### Nitrogen-doped crystals: substitution energy, change in volume per atom and maximum gap near the Fermi level

For 7 nitrogen-doped crystals, the table gives the substitution energy, change in volume per atom and maximum gap near the Fermi level that VASP yields at the PBEsol level.

```
crystal  crystal structure                                                               defect  substitution energy (eV)  change in volume (%)  max. gap near the Fermi level (eV)
SiO2              P4_2/mnm                                            N-doped, cell of 24 atoms                      4.62                  0.86                                4.35
ZrSi3O8                 C2                                            N-doped, cell of 24 atoms                      5.22                  2.23                                3.69
Si2SnO6                 C2                                            N-doped, cell of 36 atoms                      5.08                 −2.42                                2.48
ZnS               wurtzite                                            N-doped, cell of 36 atoms                      3.00                 −2.82                                2.03
SiC                 P6_3mc  N-doped, −1.6% biaxial strain in the (0001) plane, cell of 32 atoms                     −0.34                 −0.32                                1.64
SrBi2O6              P-31m                                            N-doped, cell of 27 atoms                      4.53                  0.74                                1.02
Al2CS                  R3m                                            N-doped, cell of 28 atoms                     −2.08                 −1.68                                0.97
```

Crystals with a higher substitution energy mostly have a larger maximum gap near the Fermi level as well. N-doped ZrSi3O8 and N-doped SiO2 run against this tendency: N-doped ZrSi3O8 has the higher substitution energy of the two (5.22 eV against 4.62 eV), yet its maximum gap near the Fermi level, 3.69 eV, is smaller than that of N-doped SiO2, 4.35 eV.

Compare N-doped SiO2 and N-doped SrBi2O6: the substitution energy is almost equal (4.62 eV, 4.53 eV), whereas the maximum gap near the Fermi level differs clearly (4.35 eV, 1.02 eV). For the 4 crystals that contain silicon, the mean maximum gap near the Fermi level is 3.04 eV, while the remaining crystals average 1.34 eV. N-doped SiO2 shows the largest maximum gap near the Fermi level in the table (4.35 eV), while N-doped Al2CS shows the smallest (0.97 eV). The defects are neutral, and their energies refer to atoms exchanged with the pure elements.